The band gaps of crystals of two elements

We calculated the band gaps for 12 crystals of two elements with PBE0 in VASP, and the results are listed below. Before these calculations, the crystal structures had been relaxed with a different method, PBE. The mean atomic mass only depends on which atoms are in the formula, so it is not part of the calculated results.

```json
[
  {"crystal": "PbSe", "structure": "zinc blende", "band gap (eV)": 1.8, "mean atomic mass (u)": 143},
  {"crystal": "BaTe", "structure": "rock salt", "band gap (eV)": 3.1, "mean atomic mass (u)": 132},
  {"crystal": "BaSe", "structure": "rock salt", "band gap (eV)": 3.6, "mean atomic mass (u)": 108},
  {"crystal": "BaS", "structure": "rock salt", "band gap (eV)": 3.9, "mean atomic mass (u)": 85},
  {"crystal": "BaO", "structure": "rock salt", "band gap (eV)": 4.2, "mean atomic mass (u)": 77},
  {"crystal": "Si3Ge", "structure": "Cm", "band gap (eV)": 1.6, "mean atomic mass (u)": 39},
  {"crystal": "TiO2", "structure": "Pnma", "band gap (eV)": 5.2, "mean atomic mass (u)": 27},
  {"crystal": "ScF3", "structure": "ReO3 type", "band gap (eV)": 9.4, "mean atomic mass (u)": 25},
  {"crystal": "MgO", "structure": "rock salt", "band gap (eV)": 6.9, "mean atomic mass (u)": 20},
  {"crystal": "Si3N4", "structure": "I-43d", "band gap (eV)": 6.3, "mean atomic mass (u)": 20},
  {"crystal": "Si3N4", "structure": "P6_3/m", "band gap (eV)": 6.4, "mean atomic mass (u)": 20},
  {"crystal": "Si3N4", "structure": "Fd-3m", "band gap (eV)": 5.4, "mean atomic mass (u)": 20}
]
```

Of all the crystals in the table, ScF3 has the largest band gap, 9.4 eV, and Si3Ge has the smallest, 1.6 eV. There is a tendency here: a larger band gap usually goes along with a lower mean atomic mass.

The trend is not followed by BaSe and Si3Ge. The band gap of BaSe is larger (3.6 eV, against 1.6 eV for Si3Ge), while the mean atomic mass of BaSe, at 108 u, is higher than the 39 u of Si3Ge. Likewise, ScF3 has a larger band gap than Si3N4 (I-43d) (9.4 eV and 6.3 eV), and still its mean atomic mass (25 u) is higher than that of Si3N4 (I-43d) (20 u). In the series BaO 4.2 eV, BaS 3.9 eV, BaSe 3.6 eV, BaTe 3.1 eV, one element moves down its group step by step, and the band gap decreases with each step.